## Maximum atomic spin moments of crystals that contain iron

For 11 crystals that contain iron, maximum atomic spin moments were calculated with r2SCAN, using VASP. The table gives the results. Geometries were taken from PBE+U relaxations done before these calculations. The mean atomic mass is not a calculated result. It follows from the formula.

```
crystal	structure	max. spin moment of an atom (μB)	mean atomic mass (u)
MgFeSiO4	Pnma	3.6	24.60
Sr4Fe3F14	P-62m	3.7	37.33
Li2GaFeF7	Imma	3.7	24.77
Ba3FeO4F	I4/mcm	3.9	61.20
RbTiFeO4	Imm2	3.9	36.17
Sr6Y2Fe4O15	C2	4.0	43.22
FeCu2OF5	P3_1	4.1	32.66
KFeCoF6	P321	4.3	29.76
Cs2MnFeF8	P2_1/c	4.3	44.05
Li2FeNiF7	Imma	4.3	23.76
Mn2FeP2O8	P2_1/c	4.6	27.36
```

Across these crystals, mean atomic mass does not follow maximum atomic spin moment in any clear way. Mn2FeP2O8 has the largest maximum atomic spin moment in the table, 4.6 μB. MgFeSiO4 has the smallest, 3.6 μB. These results say nothing about whether each crystal can be made. A few exist only on paper.